Computed values of volume per atom and density across crystals of space group P-3m1

Calculations with PET-OMAD-S+D3(BJ) in UPET were carried out for 16 crystals of space group P-3m1. The table gives the resulting volume per atom and density. The column for mean atomic mass is computed from the formula of each crystal and is independent of the method used.

| crystal | volume per atom (Å³) | mean atomic mass (u) | density (g/cm³) |
|---|---|---|---|
| AlBN2 | 12.069 | 16.5 | 2.26 |
| K2PdC2 | 22.232 | 41.7 | 3.12 |
| Li2CuCl3 | 15.283 | 30.6 | 3.33 |
| ZrMo2O8 | 15.767 | 37.4 | 3.94 |
| BaCa2F6 | 14.981 | 36.8 | 4.08 |
| Rb2PdC2 | 24.516 | 60.3 | 4.08 |
| Sc2AlN3 | 9.956 | 26.5 | 4.42 |
| AlB2As3 | 15.652 | 45.6 | 4.83 |
| Mg2ZnO3 | 9.266 | 27.0 | 4.84 |
| Cs2PdC2 | 26.856 | 79.3 | 4.90 |
| Li2InRhO4 | 12.243 | 37.0 | 5.01 |
| CdH2O2 | 9.431 | 29.3 | 5.16 |
| GaIn2N3 | 11.274 | 56.9 | 8.38 |
| PbBi4Te7 | 31.579 | 161.4 | 8.48 |
| BiSe | 27.405 | 144.0 | 8.72 |
| WSeS | 17.681 | 98.3 | 9.23 |

In general, the volume per atom is larger where the mean atomic mass is higher, with some exceptions. Not every pair follows the trend, however. GaIn2N3 has a higher mean atomic mass than Li2CuCl3, with 56.9 u compared with 30.6 u, but its volume per atom of 11.274 Å³ is smaller than the 15.283 Å³ of Li2CuCl3. The volume per atom ranges from 9.266 Å³ for Mg2ZnO3 to 31.579 Å³ for PbBi4Te7.